Computed band gaps for crystals of space group Fd-3m

I ran LDA calculations in the unnamed code for 10 crystals of space group Fd-3m, and the table below gives the band gaps that came out of them. I included the mean atomic mass, though it comes from the formula alone and not from the calculations.

| crystal | mean atomic mass (u) | band gap (eV) |
|---|---|---|
| HoPt2 | 185.0 | 0.0 |
| YIr2 | 157.8 | 0.0 |
| GdRh2 | 121.0 | 0.0 |
| Ge | 72.6 | 0.7 |
| NbCr2 | 65.6 | 0.0 |
| SnS2 | 60.9 | 0.9 |
| Sb2O3 | 58.3 | 2.8 |
| Ti2C | 35.9 | 0.0 |
| Si3N4 | 20.0 | 3.4 |
| SiO2 | 20.0 | 5.3 |

The mean atomic mass and the band gap broadly run against each other here, so that a higher mean atomic mass usually comes with a smaller band gap. An example that does not follow the pattern is Ge, whose mean atomic mass of 72.6 u exceeds the 35.9 u of Ti2C, while the band gap of Ge (0.7 eV) is larger than that of Ti2C (0.0 eV).